### The formation energy, elastic constant C44 and bulk modulus of crystals of three elements

The following table summarises the formation energy, elastic constant C44 and bulk modulus obtained so far for 9 crystals of three elements. Every value comes from a calculation with SevenNet-l3i5, run in SevenNet.

```
crystal            formation energy (eV/atom)  C44 (GPa)  bulk modulus (GPa)
TlFeCo2 (Heusler)                       0.325       47.6               114.0
FeRu2Sn (Heusler)                       0.030       79.2               226.1
CoCuPt2 (I-4m2)                        -0.084       78.2               220.4
Ni2CuSn3 (R-3c)                        -0.160       47.1                97.5
TiNbCo4 (F-43m)                        -0.277       83.6               196.8
Ga5As4P (R3m)                          -0.359       27.8                62.5
La3ScO (Pm-3m)                         -1.148       16.5                61.6
Zr3HfN4 (P4/mmm)                       -1.738       96.7               248.4
KBiF4 (R-3m)                           -2.652       19.7                41.8
```

As the bulk modulus becomes higher, the elastic constant C44 generally becomes higher as well, though a few crystals may depart from this pattern. This tendency does not hold everywhere. FeRu2Sn has a higher bulk modulus than TiNbCo4 (226.1 GPa against 196.8 GPa), yet its elastic constant C44 of 79.2 GPa is lower than the 83.6 GPa of TiNbCo4.